# Maximum gap near the Fermi level and maximum shift of a host atom for a set of carbon vacancies in crystals that contain carbon

The table below lists maximum gap near the Fermi level and maximum shift of a host atom for 11 carbon vacancies in crystals that contain carbon. All values were calculated at the PBEsol level with VASP 6.6.1.

```
crystal,crystal structure,defect,max. gap near the Fermi level (eV),max. shift of a host atom (Å)
C,I4_1/amd,"C vacancy, −1% biaxial strain in the (001) plane, cell of 31 atoms",1.75,0.1
SiC,P6_3mc,"C vacancy (site 2 of 3), cell of 47 atoms",0.63,0.1
Si2C3,I-4m2,"C vacancy (site 4 of 4), cell of 49 atoms",0.70,0.2
GeSiC2,P-4m2,"C vacancy (next to 4 Si), cell of 31 atoms",1.06,0.1
HfSiC2,P3m1,"C vacancy (site 3 of 6), cell of 35 atoms",0.69,0.3
SnC,wurtzite,"C vacancy, cell of 35 atoms",0.38,0.1
Si2GeSnC4,Pm,"C vacancy (next to 1 Ge, 1 Si and 2 Sn), cell of 31 atoms",0.76,0.2
Mg3TeC,Pm-3m,"C vacancy, cell of 39 atoms",0.82,0.1
Si3PbC4,Pmm2,"C vacancy (next to 2 Si), cell of 31 atoms",1.06,0.3
CdCO3,R-3c,"C vacancy, cell of 29 atoms",1.53,1.2
B4C,R-3m,"C vacancy (2-fold site), cell of 29 atoms",1.11,0.2
```

In these data the maximum shift of a host atom is not a useful indicator of the maximum gap near the Fermi level. The largest maximum gap near the Fermi level in the table belongs to the C vacancy in C (1.75 eV), the smallest to the C vacancy in SnC (0.38 eV).